## Results for crystals of space group C2/m: Debye temperature, bulk modulus and mean nearest-neighbour distance

For 10 crystals of space group C2/m, Debye temperature, bulk modulus and mean nearest-neighbour distance were calculated with PET-MAD-S 1.6 in UPET 0.3.1 and are given in the table.

| crystal | elastic Debye temperature (K) | bulk modulus (GPa) | mean nearest-neighbour distance (Å) |
|---|---|---|---|
| SiGeSn2O8 | 684.11 | 236.5 | 1.8574 |
| ReGe2 | 355.38 | 136.4 | 2.5484 |
| ScAl4InN6 | 880.99 | 236.2 | 2.0296 |
| In4TeS3 | 195.24 | 27.3 | 2.5806 |
| Nb3CN2 | 590.23 | 257.9 | 2.1902 |
| Cd2P2O7 | 435.46 | 118.0 | 1.6585 |
| Cd2As2O7 | 370.08 | 104.2 | 1.7819 |
| Cd2Sb2O7 | 302.79 | 91.6 | 1.9544 |
| Ca3ZrHf2N6 | 617.35 | 174.2 | 2.2936 |
| La2SeNF | 261.64 | 62.1 | 2.5374 |

- At the top of the range in Debye temperature stood ScAl4InN6 with 880.99 K, and at the bottom In4TeS3 with 195.24 K.
- On the whole, a higher bulk modulus went with a higher Debye temperature in this table.
- Nb3CN2 and ScAl4InN6 did not fit the tendency. Nb3CN2 had the higher bulk modulus, 257.9 GPa against 236.2 GPa, and still the lower Debye temperature, 590.23 K against 880.99 K.